### Computed volume per atom and formation energy of crystals of two elements

This table collects calculated volume per atom and formation energy for 14 crystals of two elements. The calculations used PET-OMAD-S and were carried out in UPET 0.3.1.

```
crystal             volume per atom (Å³)  formation energy (eV/atom)
In2Se3 (P6_1)                      28.63                      -0.489
ZnTe (P6_3mc)                      28.01                      -0.403
Ge11Sn3 (R3m)                      25.25                       0.042
Hf5Nb (Cm)                         21.03                       0.074
Si9Ge (I-4m2)                      20.27                       0.003
Al3Sn (P6_3/mmc)                   18.95                       0.133
ScAl3 (Cu3Au type)                 16.86                      -0.469
TaSi (I-4m2)                       16.45                       0.087
NbGa2 (P6/mmm)                     15.68                      -0.147
VMo3 (Cmmm)                        14.73                      -0.065
SrN2 (I4/mmm)                      14.72                      -0.660
PdIr2 (I4/mmm)                     14.21                       0.061
Cu3As (P6_3/mmc)                   13.50                       0.116
NbN (zinc blende)                  13.14                      -0.864
```

Of the crystals in the table, In2Se3 has the largest volume per atom, at 28.63 Å³, and NbN has the smallest volume per atom, at 13.14 Å³. No consistent trend links the volume per atom to the formation energy across these crystals.